## Results for iodine vacancies in crystals that contain iodine: maximum shift of a host atom, outward shift of the neighbours, gap between filled and empty levels and maximum atomic spin moment

For 7 iodine vacancies in crystals that contain iodine, the table gives the maximum shift of a host atom, outward shift of the neighbours, gap between filled and empty levels and maximum atomic spin moment as calculated with r2SCAN. The calculations were run in VASP 6.6.1.

| crystal | crystal structure | defect | max. shift of a host atom (Å) | mean outward shift of neighbours (Å) | gap between filled and empty levels (eV) | max. spin moment of an atom (μB) |
|---|---|---|---|---|---|---|
| NaAlI4 | Pnma | I vacancy (site 1 of 3), cell of 23 atoms | 0.208 | -0.20 | 1.496 | 0.202 |
| BaIF | P4/nmm | I vacancy, cell of 23 atoms | 0.116 | -0.02 | 0.660 | 0.015 |
| TlPbI3 | Cmcm | I vacancy (site 2 of 2), cell of 29 atoms | 0.364 | -0.11 | 0.470 | 0.145 |
| Mg2AlIN2 | I-4m2 | I vacancy, cell of 29 atoms | 0.238 | -0.24 | 0.434 | 0.026 |
| Cs2PtI6 | Fm-3m | I vacancy, cell of 35 atoms | 0.196 | 0.08 | 0.399 | 0.402 |
| BaI2 | P-62m | I vacancy (11-fold site), cell of 26 atoms | 0.183 | -0.02 | 0.123 | 0.017 |
| Sr2H3I | P-3m1 | I vacancy, cell of 23 atoms | 0.019 | -0.01 | 0.098 | 0.018 |

As a general tendency, the maximum shift of a host atom and the outward shift of the neighbours move in opposite directions: crystals whose maximum shift of a host atom is larger usually have a smaller outward shift of the neighbours. One exception is the I vacancy in Cs2PtI6 compared with the I vacancy in BaIF: its maximum shift of a host atom is larger, 0.196 Å against 0.116 Å, but its outward shift of the neighbours of 0.08 Å is larger than the -0.02 Å of the I vacancy in BaIF. At 0.08 Å, the outward shift of the neighbours of the I vacancy in Cs2PtI6 is the largest in this set, while the I vacancy in Mg2AlIN2 has the smallest outward shift of the neighbours, -0.24 Å.